Listed below are 15 crystals that contain aluminium together with their maximum zone-centre phonon frequency without LO shift and elastic constant C13, each obtained from a PET-OMat-S calculation in UPET 0.3.1.

```
crystal	structure	max. phonon at Γ, no LO shift (cm⁻¹)	C13 (GPa)
AlInB4N6	P3m1	1198	112
Hf3Al2W3C4	P3m1	613	150
AlGa2P2N	I-4m2	501	68
Al3PtRhRu	P4mm	382	121
Al4GaAs5	R3m	375	31
Al2CoRu	P4/mmm	365	134
AlIn2AsP2	P3m1	361	33
Al4Ni2Ru2Mo	P3m1	358	116
Al3Co	P-6m2	352	63
Al4Ni2AgRh	P4/mmm	328	134
Al3CuPd3Pt	P4mm	308	145
Al2AsP	R-3m	299	70
AlIn4Sb5	R3m	293	24
Zr3Ta2Al	R32	283	82
AlAgAu4	P-6m2	192	83
```

In terms of maximum zone-centre phonon frequency without LO shift, AlInB4N6 (1198 cm⁻¹) and AlAgAu4 (192 cm⁻¹) mark the two ends of the range. There is no evident trend linking the maximum zone-centre phonon frequency without LO shift to the elastic constant C13 across these entries. Among the crystals that contain indium, 3 in all, the mean maximum zone-centre phonon frequency without LO shift comes to 617 cm⁻¹, whereas the other entries give a mean of 363 cm⁻¹.